The table lists the band gaps of 8 crystals that contain lithium, calculated with rSCAN in GPAW. All structures used here had first been relaxed with PBE. The mean atomic mass was not calculated with the method above. It follows from the chemical formula.

```
crystal       structure  mean atomic mass (u)  band gap (eV)
Li4ICl3           Pm-3m                  32.6           6.01
LiMgP            P4/nmm                  20.7           1.93
LiMn2Se4         spinel                  61.8           0.00
LiSn2SbO6            R3                  46.2           1.74
NaLiTaNbO6           R3                  40.0           3.64
Li4Hf2WMoO12         C2                  42.8           3.03
LiTi2BiO6          Pmm2                  40.8           3.08
Li2ZnCdAs2        P-4m2                  56.9           0.57
```

The band gap and the mean atomic mass tend to move in opposite directions: a larger band gap usually goes with a lower mean atomic mass. Compared with LiMgP, NaLiTaNbO6 has a larger band gap (3.64 eV against 1.93 eV) but a higher mean atomic mass (40.0 u against 20.7 u), which runs against the trend. The largest band gap belongs to Li4ICl3, at 6.01 eV, while LiMn2Se4 has the smallest, at 0.00 eV.